This report covers 11 point defects in crystals that contain zirconium. For each of them I calculated the distance to the site's neighbours and change in volume per atom with PET-OMat-S in UPET, and the table gives the values.

| crystal | crystal structure | defect | mean distance to neighbours (Å) | change in volume (%) |
|---|---|---|---|---|
| Zr5Ge3 | P6_3/mcm | 5% Ta | 3.2290 | -0.888 |
| ZrHf | WC type | Y-doped, −3% biaxial strain in the (0001) plane, cell of 36 atoms | 3.1681 | 0.322 |
| ZrSi2 | Cmcm | Mo-doped, cell of 30 atoms | 2.7477 | -1.866 |
| ZrHfCN | R3m | Sn-doped, cell of 28 atoms | 2.3315 | 0.347 |
| ZrHfCo4Si4 | P4/mmm | 25% Ge | 2.3295 | 2.156 |
| ZrHfN2 | P-6m2 | 5.56% C | 2.2837 | 0.435 |
| Zr2HfN3 | P-3m1 | Ti-doped, cell of 24 atoms | 2.2378 | -1.239 |
| Zr2TiN3 | P-3m1 | Hf-doped, cell of 24 atoms | 2.2196 | 1.640 |
| ZrTi2Cr2N5 | R3m | 20% C | 2.2012 | 1.534 |
| K2ZrWO6 | P4/mmm | Al-doped, cell of 40 atoms | 2.0244 | -2.418 |
| ZrTiO4 | C2/m | Nb-doped, cell of 36 atoms | 1.9891 | 1.339 |

In this table, the change in volume per atom and the distance to the site's neighbours show no clear connection. The 3 crystals that contain titanium have a mean distance to the site's neighbours of 2.1366 Å, while the others average 2.5440 Å.